Each row gives the calculated density of states near the Fermi level and work function of one of 6 films that contain boron (r2SCAN+SOC, the unnamed code). Each structure was first relaxed with r2SCAN.

```
crystal       crystal structure    film  DOS within 0.2 eV of the Fermi level (states/eV per atom)  work function (eV)
MoB2(11-20)              P6/mmm   9.1 Å                                                       0.46                5.34
HfB2(10-11)              P6/mmm  10.6 Å                                                       0.23                4.28
LaBC(100)                  I4mm   6.0 Å                                                       0.33                3.39
ThRu2B2(001)               Fddd  10.0 Å                                                       0.34                3.19
ThWB4(010)                 Cmmm   9.6 Å                                                       0.34                3.14
ThReB4(010)                Cmmm   9.5 Å                                                       0.32                3.14
```

These data show no clear trend of density of states near the Fermi level with work function. Of all entries, MoB2(11-20) has the highest density of states near the Fermi level, at 0.46 states/eV per atom, while HfB2(10-11) has the lowest, at 0.23 states/eV per atom.